**Transverse speed of sound, longitudinal speed of sound and Poisson's ratio of crystals of space group Cm**

The following table covers 12 crystals of space group Cm and gives their transverse speed of sound, longitudinal speed of sound and Poisson's ratio as calculated with MACE-MPA-0 in MACE 0.3.16. Calculations like these leave open whether every listed crystal can be made, and some exist only on paper.

| crystal | transverse speed of sound (km/s) | longitudinal speed of sound (km/s) | Poisson's ratio |
|---|---|---|---|
| TiNbMo2N4 | 3.32 | 7.198 | 0.3650 |
| Ga7InAs3P5 | 2.96 | 5.317 | 0.2761 |
| Co7PtSiGe7 | 2.82 | 5.298 | 0.3018 |
| La3ScO6 | 2.73 | 5.437 | 0.3320 |
| YGaN2 | 2.60 | 5.369 | 0.3461 |
| Al5CoAg | 2.57 | 5.279 | 0.3441 |
| Zn5FeO6 | 2.51 | 5.670 | 0.3778 |
| FeCoPd2 | 2.40 | 4.875 | 0.3398 |
| SiGe4Sn3C2 | 2.26 | 4.454 | 0.3259 |
| GaIn5As2N4 | 2.26 | 4.627 | 0.3430 |
| MgZnSe2 | 2.21 | 4.327 | 0.3244 |
| Al2Ga3InSb6 | 1.52 | 2.926 | 0.3143 |

At 3.32 km/s, the transverse speed of sound of TiNbMo2N4 is the highest in the set. Al2Ga3InSb6 has the lowest, 1.52 km/s. In general, where the transverse speed of sound is higher, the longitudinal speed of sound is higher too. One exception is Co7PtSiGe7 compared with Zn5FeO6. Its transverse speed of sound is higher (2.82 km/s against 2.51 km/s), while its longitudinal speed of sound is lower (5.298 km/s against 5.670 km/s).